Calculations with PBEsol in SIESTA 5.4.2 were carried out for 8 crystals that contain oxygen, and the resulting elastic constant C11 and band gap are tabulated below.

```
crystal           structure  C11 (GPa)  band gap (eV)
HfO2               I4_1/amd     368.94           4.34
Sc3BiO6                  R3     278.04           2.87
Sc2CdO4              spinel     201.22           2.82
YCuO2                  R-3m     183.30           2.68
HfSO                  P2_13     236.46           2.68
LiInAg6O4              R-3m      75.51           0.55
SnO2               fluorite     479.93           0.00
SrWO3      cubic perovskite     420.54           0.00
```

For these crystals, the band gap shows no clear dependence on the elastic constant C11. With PBEsol, band gaps are usually obtained smaller than those measured.